### Table of ionisation energy, mean nearest-neighbour distance and band gap for films with (110) faces

Below are 14 films with (110) faces with their ionisation energy, mean nearest-neighbour distance and band gap. I computed every value in GPAW 26.7.0 at the PBE level.

| crystal | crystal structure | film | ionisation energy (eV) | mean nearest-neighbour distance (Å) | band gap (eV) |
|---|---|---|---|---|---|
| K2SiF6(110) | – | 12 Å, F at the surface | 8.26 | 1.97 | 6.694 |
| LiCl(110) | rock salt | 14.3 Å | 6.76 | 2.46 | 5.166 |
| KCl(110) | CsCl type | 8.1 Å | 5.52 | 3.28 | 4.132 |
| NaBr(110) | rock salt | 8.5 Å | 6.09 | 2.89 | 3.671 |
| SiO2(110) | I-4 | 6.3 Å | 8.13 | 1.60 | 3.474 |
| KI(110) | CsCl type | 9.2 Å | 4.98 | 3.70 | 2.983 |
| CsKSnCl6(110) | F-43m | 14.9 Å | 7.23 | 2.70 | 2.683 |
| NbBO4(110) | I4_1/amd | 8.9 Å | 7.86 | 1.58 | 2.656 |
| Al3PN2(110) | Cmc2_1 | 15.1 Å | 5.67 | 1.97 | 2.367 |
| NbNO(110) | I4_1md | 9.7 Å | 6.29 | 1.89 | 1.666 |
| BaSe(110) | rock salt | 18.9 Å | 3.89 | 3.25 | 1.627 |
| MgSe(110) | rock salt | 11.7 Å | 5.02 | 2.63 | 1.196 |
| TiSnS4(110) | Imma | 5.1 Å | 6.06 | 2.37 | 0.875 |
| PbSe(110) | rock salt | 15.4 Å | 4.49 | 2.99 | 0.229 |

On the whole, a higher ionisation energy goes with a smaller mean nearest-neighbour distance in this table. CsKSnCl6(110) has a higher ionisation energy than Al3PN2(110) (7.23 eV against 5.67 eV), yet its mean nearest-neighbour distance is larger (2.70 Å against 1.97 Å). Of the crystals in the table, 3 contain selenium. Their mean ionisation energy is 4.47 eV, while the others average 6.62 eV. I find the highest ionisation energy for K2SiF6(110) (8.26 eV) and the lowest ionisation energy for BaSe(110) (3.89 eV). Although KI(110) (4.98 eV) and MgSe(110) (5.02 eV) are close in ionisation energy, their mean nearest-neighbour distance differs clearly, with 3.70 Å for KI(110) against 2.63 Å for MgSe(110).